**Computed density, basal-plane product of resistivity and mean free path and c-axis Drude plasma energy of crystals that contain germanium**

We run the unnamed code with r2SCAN on 15 crystals that contain germanium and report their calculated density, basal-plane product of resistivity and mean free path and c-axis Drude plasma energy in the table. The formula alone fixes the mean atomic mass, so the calculations do not affect it.

| crystal | structure | mean atomic mass (u) | density (g/cm³) | basal-plane product of resistivity and mean free path (×10⁻¹⁶ Ω m²) | c-axis Drude plasma energy (eV) |
|---|---|---|---|---|---|
| CaGe2 | R-3m | 61.78 | 4.29 | 84.28 | 2.28 |
| LiAgGe | P6_3/mmc | 62.48 | 6.17 | 13.41 | 7.63 |
| CaCu2Ge2 | I4/mmm | 62.49 | 6.02 | 14.75 | 6.95 |
| NiGe | P6/mmm | 65.66 | 7.84 | 13.83 | 6.60 |
| SrCu2Ge2 | I4/mmm | 71.99 | 6.49 | 14.81 | 6.78 |
| TiMoGe | I4/mmm | 72.15 | 7.47 | 12.91 | 4.27 |
| TiTaV2Ge2 | P4mm | 79.33 | 8.76 | 14.89 | 2.55 |
| NbMoGe4 | P4/mmm | 79.90 | 8.49 | 17.02 | 2.07 |
| WMoSi2Ge2 | P4/mmm | 80.20 | 9.38 | 60.01 | 2.71 |
| Ru4SiGe | P4/mmm | 84.17 | 9.28 | 5.18 | 6.51 |
| Pd4SiGe | P4/mmm | 87.73 | 9.17 | 15.62 | 8.59 |
| TiTaGe | I4/mmm | 100.48 | 9.80 | 14.57 | 3.78 |
| W2Ge3 | I4/mmm | 117.11 | 12.85 | 12.17 | 4.87 |
| Hf2Ge | I4/mcm | 143.20 | 12.39 | 30.07 | 5.12 |
| Pt4SiGe | P4/mmm | 146.84 | 15.19 | 17.78 | 9.12 |

In this table, the basal-plane product of resistivity and mean free path and the c-axis Drude plasma energy show no clear relation. A basal-plane product of resistivity and mean free path of 14.75 ×10⁻¹⁶ Ω m² for CaCu2Ge2 and 14.57 ×10⁻¹⁶ Ω m² for TiTaGe puts the two close together, but the c-axis Drude plasma energy sets them apart: 6.95 eV against 3.78 eV. The basal-plane product of resistivity and mean free path ranges from 5.18 ×10⁻¹⁶ Ω m² for Ru4SiGe to 84.28 ×10⁻¹⁶ Ω m² for CaGe2.